## Calculated maximum zone-centre phonon frequency without LO shift, volume per atom, formation energy and minimum optical phonon frequency for crystals that contain hafnium

The table lists the maximum zone-centre phonon frequency without LO shift, volume per atom, formation energy and minimum optical phonon frequency of 9 crystals that contain hafnium. All values were calculated with PET-OMat-S in UPET 0.3.1.

```
crystal      structure  max. phonon at Γ, no LO shift (cm⁻¹)  volume per atom (Å³)  formation energy (eV/atom)  min. optical phonon at Γ (cm⁻¹)
Hf4ZnSn           C2/m                                 164.6                 20.95                       -0.22                             69.7
HfNbSi2           Immm                                 362.7                 16.81                       -0.41                             25.4
HfTi3Si4Ge4         C2                                 363.3                 15.69                       -0.45                             80.1
ZrHfGeSe6         P3m1                                 188.4                 22.54                       -0.62                            -34.5
HfTi3S8          I-42m                                 401.0                 19.22                       -1.06                            -97.3
HfTaNb4N6         P3m1                                 559.8                 11.15                       -1.07                             75.0
HfTi2C2N         P-3m1                                 664.0                 10.79                       -1.21                            157.5
Hf2Ti2NbN5         R3m                                 546.5                 10.73                       -1.61                             93.1
Hf4NbN5           Immm                                 528.5                 11.53                       -1.65                             79.5
```

The table shows a trend. Where the maximum zone-centre phonon frequency without LO shift is higher, the volume per atom is mostly smaller. The trend does not hold for ZrHfGeSe6 and Hf4ZnSn. Maximum zone-centre phonon frequency without LO shift: 188.4 cm⁻¹ for ZrHfGeSe6, 164.6 cm⁻¹ for Hf4ZnSn. Volume per atom: 22.54 Å³ for ZrHfGeSe6, 20.95 Å³ for Hf4ZnSn. So ZrHfGeSe6 has the higher maximum zone-centre phonon frequency without LO shift, but its volume per atom is larger. The largest volume per atom belongs to ZrHfGeSe6 (22.54 Å³). The smallest volume per atom belongs to Hf2Ti2NbN5 (10.73 Å³). Of the crystals listed, 4 contain nitrogen. On average their volume per atom is 11.05 Å³. The other crystals average 19.04 Å³.

The table lists phonon frequencies. Imaginary frequencies are written as negative numbers. Where one appears, the structure is not stable in this form.